### Calculated Fermi velocity and net spin moment per atom of crystals of two elements

Below are 20 crystals of two elements with their Fermi velocity and net spin moment per atom. The values come from SCAN calculations in VASP. The geometries used here come from relaxations with PBEsol.

```
crystal  structure  mean Fermi velocity (×10⁵ m/s)  net moment per atom (μB)
EuTe     rock salt                           1.752                       3.5
Ni3Pd       P4/mmm                           3.023                       0.6
FeTe     NiAs type                           3.343                       1.0
FeNi     CsCl type                           3.390                       1.9
Fe2N         P-3m1                           3.486                       1.6
LiGd     CsCl type                           3.745                       4.2
CoCu     CsCl type                           3.785                       0.9
FeNi          R-3m                           3.844                       1.7
FePt     CsCl type                           3.871                       1.8
VPt3        I4/mmm                           3.927                       0.3
FeNi       WC type                           3.964                       1.7
CoNi     CsCl type                           4.108                       1.3
FePd          R-3m                           4.205                       1.6
Co3Cu       P4/mmm                           4.257                       1.3
FeAu          R-3m                           4.279                       1.5
CoPt          R-3m                           4.628                       1.1
GdCu     CsCl type                           4.770                       3.7
FeCo3         Pmmm                           4.859                       2.0
CoAg3         Pmm2                           6.842                       0.5
NiPt          R-3m                           7.509                       0.6
```

At 4.2 μB, the net spin moment per atom of LiGd is the largest in the table. That of VPt3, 0.3 μB, is the smallest. The net spin moment per atom and the Fermi velocity appear unrelated for these crystals.